**Films with (001) faces: band gap, electron affinity and ionisation energy**

In this section I turn to 10 films with (001) faces. Their band gap, electron affinity and ionisation energy, as listed below, come from calculations with PBE that I carried out in SIESTA 5.4.2. I did not relax the structures with the method used for the properties but beforehand, with PBEsol.

```json
[
  {"crystal": "Na4SnS4(001)", "crystal structure": "P-42_1c", "film": "6.9 Å", "band gap (eV)": 2.22, "electron affinity (eV)": 3.43, "ionisation energy (eV)": 5.655},
  {"crystal": "BiVO4(001)", "crystal structure": "I4_1/a", "film": "11.6 Å", "band gap (eV)": 2.15, "electron affinity (eV)": 4.84, "ionisation energy (eV)": 6.990},
  {"crystal": "TiO2(001)", "crystal structure": "I4_1/amd", "film": "4.8 Å", "band gap (eV)": 1.83, "electron affinity (eV)": 4.07, "ionisation energy (eV)": 5.902},
  {"crystal": "ZnSnO3(001)", "crystal structure": "C2/m", "film": "15.1 Å", "band gap (eV)": 1.75, "electron affinity (eV)": 5.78, "ionisation energy (eV)": 7.534},
  {"crystal": "Li3Ag2Br5(001)", "crystal structure": "–", "film": "14 Å, Ag at the surface", "band gap (eV)": 1.42, "electron affinity (eV)": 3.48, "ionisation energy (eV)": 4.900},
  {"crystal": "ScAlN2(001)", "crystal structure": "I4_1/amd", "film": "8.3 Å", "band gap (eV)": 1.29, "electron affinity (eV)": 2.38, "ionisation energy (eV)": 3.666},
  {"crystal": "Ca3AsN(001)", "crystal structure": "Pnma", "film": "6.7 Å", "band gap (eV)": 0.96, "electron affinity (eV)": 0.44, "ionisation energy (eV)": 1.400},
  {"crystal": "BaZrS3(001)", "crystal structure": "Pnma", "film": "3.5 Å", "band gap (eV)": 0.59, "electron affinity (eV)": 3.87, "ionisation energy (eV)": 4.464},
  {"crystal": "Na2CdSnS4(001)", "crystal structure": "I-42m", "film": "9.9 Å", "band gap (eV)": 0.43, "electron affinity (eV)": 5.56, "ionisation energy (eV)": 5.986},
  {"crystal": "NaSi2(001)", "crystal structure": "P4_132", "film": "6.4 Å", "band gap (eV)": 0.22, "electron affinity (eV)": 3.68, "ionisation energy (eV)": 3.906}
]
```

By and large, electron affinity and ionisation energy move in the same direction in this table. Consider BaZrS3(001) and Na4SnS4(001). The electron affinity is 3.87 eV for BaZrS3(001) and 3.43 eV for Na4SnS4(001), so BaZrS3(001) has the larger electron affinity. Its ionisation energy, however, is lower: 4.464 eV, as against 5.655 eV. The mean ionisation energy is 6.809 eV for the 3 crystals that contain oxygen and 4.282 eV for all the others.